Listed here are 8 crystals of four elements with their maximum atomic spin moment and mean nearest-neighbour distance, calculated at the PBEsol+U level using SIESTA.

| crystal | structure | max. spin moment of an atom (μB) | mean nearest-neighbour distance (Å) |
|---|---|---|---|
| ZnCdCu2F8 | I422 | 0.763 | 1.9786 |
| Cs2KCrF6 | Fm-3m | 2.827 | 2.2378 |
| V2ZnP4O14 | P-1 | 1.889 | 1.6013 |
| Ti2MnNiO6 | R3 | 4.643 | 1.9296 |
| CsKMnF4 | I4mm | 4.657 | 2.3090 |
| RbKMnF4 | I4mm | 4.648 | 2.2664 |
| KMnTlF4 | I4mm | 4.653 | 2.2505 |
| V2CdP4O14 | P-1 | 1.869 | 1.6148 |

The mean nearest-neighbour distance ranges from 1.6013 Å for V2ZnP4O14 to 2.3090 Å for CsKMnF4. As a tendency, the mean nearest-neighbour distance and the maximum atomic spin moment rise together: the crystals whose mean nearest-neighbour distance is larger are mostly those whose maximum atomic spin moment is larger. Compared with V2ZnP4O14, ZnCdCu2F8 has a larger mean nearest-neighbour distance, 1.9786 Å against 1.6013 Å. Its maximum atomic spin moment, however, is smaller: 0.763 μB for ZnCdCu2F8 and 1.889 μB for V2ZnP4O14. The mean nearest-neighbour distance does not separate Cs2KCrF6 and KMnTlF4 (2.2378 Å against 2.2505 Å), but the maximum atomic spin moment does, at 2.827 μB and 4.653 μB.